## Table of Debye temperature, elastic constant C13 and volume per atom for crystals that contain nitrogen

Below are the Debye temperature, elastic constant C13 and volume per atom of 10 crystals that contain nitrogen. All values were calculated with CHGNet 0.3.0 using the chgnet package.

| crystal | elastic Debye temperature (K) | C13 (GPa) | volume per atom (Å³) |
|---|---|---|---|
| ZnSnN2 (P3m1) | 294 | 67.61 | 14.1 |
| GaIn3N4 (R3m) | 279 | 77.54 | 15.0 |
| GaInN2 (P3m1) | 352 | 85.88 | 13.8 |
| AlIn3N4 (R3m) | 266 | 91.45 | 14.7 |
| MgBe2N2 (P-3m1) | 946 | 112.25 | 7.7 |
| InAlN2 (P3m1) | 461 | 112.75 | 13.3 |
| NbPbNO2 (P4/mmm) | 372 | 127.87 | 13.8 |
| TaN (WC type) | 349 | 290.88 | 10.9 |
| WN (WC type) | 330 | 310.16 | 10.4 |
| NbN (I4_1md) | 474 | 374.63 | 11.1 |

As a rough rule here, the larger the volume per atom, the lower the Debye temperature. The trend does not hold for InAlN2 compared with WN. With 13.3 Å³ against 10.4 Å³, InAlN2 has the larger volume per atom, but its Debye temperature of 461 K is higher than that of WN, which is 330 K. Likewise, NbPbNO2 has a larger volume per atom than TaN (13.8 Å³ and 10.9 Å³), while its Debye temperature is higher, with 372 K for NbPbNO2 and 349 K for TaN. None of the other crystals reaches the Debye temperature of MgBe2N2, which is 946 K, and none goes below that of AlIn3N4, which is 266 K.